The following table covers 8 crystals of space group Pmmn. It shows their calculated refractive index and static permittivity, obtained with PBEsol in VASP 6.6.1.

| crystal | long-wavelength refractive index | static relative permittivity |
|---|---|---|
| ZrHfO4 | 2.316 | 59.8 |
| NaAgCl2 | 1.919 | 9.0 |
| LiAgCl2 | 2.019 | 18.2 |
| Na4SeS | 1.941 | 7.0 |
| ScInN2 | 3.047 | 42.1 |
| MgCdO2 | 2.197 | 20.4 |
| MgZnO2 | 2.025 | 16.0 |
| Nb2O5 | 2.309 | 25.7 |

The highest static permittivity in this set belongs to ZrHfO4, and the lowest static permittivity belongs to Na4SeS. Their values are 59.8 and 7.0. Most crystals with a higher static permittivity also have a higher refractive index. This is a tendency, not a strict rule. The tendency does not hold everywhere. Take ZrHfO4 and ScInN2. The static permittivity of ZrHfO4 is 59.8 and that of ScInN2 is 42.1, so ZrHfO4 has the higher static permittivity. Even so, the refractive index of ZrHfO4 is lower than that of ScInN2, 2.316 compared with 3.047.